Lattice parameter a, electronic permittivity, minimum optical phonon frequency and minimum direct gap, calculated for crystals of space group C222_1

The table gives lattice parameter a, electronic permittivity, minimum optical phonon frequency and minimum direct gap for 8 crystals of space group C222_1, calculated with r2SCAN in the unnamed code.

```
crystal    a (Å)  electronic relative permittivity  min. optical phonon at Γ (cm⁻¹)  minimum direct gap (eV)
SnSe2      6.040                               6.4                           -27.64                      1.3
SiSe2      5.716                               5.9                           -30.47                      2.3
SiO2       4.933                               2.2                            51.06                      6.3
SnO2       5.714                               2.7                           -61.67                      2.8
AlGa2AsN2  4.885                               7.7                           123.44                      1.3
AlGa2AsP2  5.530                               9.1                            93.37                      1.8
GeSe2      5.786                               6.9                           -32.56                      1.6
SiS2       5.436                               4.8                           -44.68                      3.1
```

At the ends of the electronic permittivity range stand SiO2, with 2.2, and AlGa2AsP2, with 9.1. Broadly, electronic permittivity falls as minimum direct gap rises. AlGa2AsP2 and SnSe2 go against this tendency. The minimum direct gap of AlGa2AsP2 is 1.8 eV and that of SnSe2 is 1.3 eV, but the electronic permittivity of AlGa2AsP2, 9.1, is higher than that of SnSe2, 6.4. A negative frequency in the table stands for an imaginary mode, which means the structure is unstable as given.